Calculated band gaps of crystals that contain sulfur

This table presents the band gaps of 19 crystals that contain sulfur. The values were computed with LAK using VASP. The underlying structures are those obtained from an earlier relaxation with r2SCAN. The mean atomic mass is not a result of the calculations but follows directly from the chemical formula.

```
crystal	mean atomic mass (u)	band gap (eV)
K2S (antifluorite)	36.8	2.69
Ga2SeS (Pmn2_1)	62.6	2.14
Bi2SO2 (Pnnm)	96.4	1.54
TiSeS (I2_12_12_1)	53.0	1.38
PbS (rock salt)	119.6	1.09
Cd4TeS3 (Cm)	84.2	1.05
CuAgS (Cmcm)	67.8	0.61
TiPbSO2 (P4/mmm)	63.8	0.58
HfTi2Pb3S9 (Cmmm)	79.0	0.49
BaSrSn2S6 (Imm2)	65.5	0.39
PtSnS4 (P2/m)	73.7	0.17
Nb2CS (P6_3/mmc)	57.5	0.00
TiPdTe2S2 (P2/m)	78.9	0.00
CuInS2 (P3m1)	60.6	0.00
WS3 (P6/mmm)	70.0	0.00
Sn2CS (P6_3/mmc)	70.4	0.00
Hf6FeTeS (P-6)	142.9	0.00
ZrMoS4 (Cmmm)	52.6	0.00
NiS2 (Pa-3)	40.9	0.00
```

The values of the mean atomic mass and the band gap vary independently of each other in this table, as far as can be seen. Although the mean atomic mass of TiSeS (53.0 u) is close to that of ZrMoS4 (52.6 u), the two differ markedly in band gap, with 1.38 eV and 0.00 eV.